For 6 crystals of four elements, the band gap, reflectance at 589 nm and extinction coefficient at 193 nm were calculated with v2-sregTM using VASP, and the results are collected below. Before these calculations, all structures had been relaxed with r2SCAN.

| crystal | band gap (eV) | reflectance at 589 nm (%) | extinction coefficient at 193 nm |
|---|---|---|---|
| AlGaSbAs (Pmm2) | 0.4 | 38.58 | 2.453 |
| GaInSbAs (Pmm2) | 0.0 | 39.95 | 2.239 |
| GaBSbAs (Pmm2) | 0.0 | 39.55 | 2.700 |
| Ba2TaBiO6 (R-3) | 2.6 | 18.30 | 1.385 |
| Ba2TaAsO6 (Fm-3m) | 2.4 | 20.61 | 1.488 |
| Ba2TiTaO6 (Fm-3m) | 0.0 | 7.36 | 0.941 |

The highest extinction coefficient at 193 nm belongs to GaBSbAs, and the lowest to Ba2TiTaO6. Crystals with a higher extinction coefficient at 193 nm mostly have a higher reflectance at 589 nm as well. AlGaSbAs and GaInSbAs go against this: AlGaSbAs has an extinction coefficient at 193 nm of 2.453 and GaInSbAs one of 2.239, but the reflectance at 589 nm is 38.58 % for AlGaSbAs and 39.95 % for GaInSbAs, so that of AlGaSbAs is lower. The 3 crystals that contain tantalum have a mean extinction coefficient at 193 nm of 1.271, the others one of 2.464.